For 10 films that contain niobium, the table gives the work function, surface energy and mean nearest-neighbour distance as calculated with r2SCAN. The calculations were run in the unnamed plane-wave code.

| crystal | crystal structure | film | work function (eV) | surface energy (J/m²) | mean nearest-neighbour distance (Å) |
|---|---|---|---|---|---|
| NbW2CN2(100) | C2 | 9.1 Å | 3.50 | 3.21 | 2.110 |
| TiNbAlC(11-20) | P-6m2 | 6.1 Å | 3.35 | 2.66 | 2.220 |
| NbC(10-10) | NiAs type | 5.4 Å | 3.82 | 2.50 | 2.145 |
| TiNbRu2(110) | P4/mmm | 8.6 Å | 4.48 | 2.41 | 2.614 |
| NbMoN2(11-20) | P-6m2 | 7.2 Å | 4.31 | 2.37 | 2.107 |
| NbPt8(001) | I4/mmm | 3.9 Å | 5.59 | 2.23 | 2.632 |
| TaNbAl6(010) | C2/m | 3.8 Å | 4.29 | 2.16 | 2.642 |
| Ti5Nb(010) | Cm | 5.7 Å | 3.40 | 2.07 | 2.700 |
| NbRuSb(110) | half-Heusler | 6.6 Å | 4.16 | 1.99 | 2.582 |
| NbS(10-10) | NiAs type | 11.3 Å | 4.06 | 0.86 | 2.451 |

There is no clear connection here between the work function and the surface energy. The 3 crystals that contain carbon have a mean work function of 3.56 eV, against 4.33 eV for the rest. The work function ranges from 3.35 eV for TiNbAlC(11-20) to 5.59 eV for NbPt8(001).